The table lists the formation energy, shear modulus and transverse speed of sound of 13 crystals of three elements. All values were calculated with PBE+D3(BJ) in CP2K.

```
crystal      structure  formation energy (eV/atom)  shear modulus (GPa)  transverse speed of sound (km/s)
CsRbCl2         P4/mmm                     −2.0807                10.84                              1.74
GaAlN2           P-4m2                     −1.0138               111.43                              4.87
Cd6SeS5          P-4m2                     −0.7059                15.30                              1.77
LiAgSe    half-Heusler                     −0.6519                16.65                              1.73
LiAgTe    half-Heusler                     −0.5161                13.23                              1.50
BaAlGe           P-6m2                     −0.4925                36.20                              2.79
BaSrPb6          Fm-3m                     −0.4011                22.63                              1.55
Cd4Te3Se         P-43m                     −0.3941                12.08                              1.46
Cd2AsCl           P3m1                     −0.3518                 6.44                              1.17
LiAlAg2        Heusler                     −0.2835                40.70                              2.43
LaZnCu            Imm2                     −0.2436                17.28                              1.55
InTlTe5            I-4                     −0.1911                15.27                              1.52
GeSn4C3          P-43m                      0.8480                59.23                              3.07
```

Crystals with a higher transverse speed of sound mostly have a higher shear modulus as well. CsRbCl2 and InTlTe5 go against this trend. CsRbCl2 has the higher transverse speed of sound of the two, 1.74 km/s against 1.52 km/s. Yet its shear modulus is lower: 10.84 GPa against 15.27 GPa. Among these crystals, 3 contain aluminium. Their mean transverse speed of sound is 3.36 km/s. For the rest it is 1.71 km/s. Of all crystals here, GaAlN2 has the highest transverse speed of sound, with 4.87 km/s. At the other end is Cd2AsCl, with 1.17 km/s.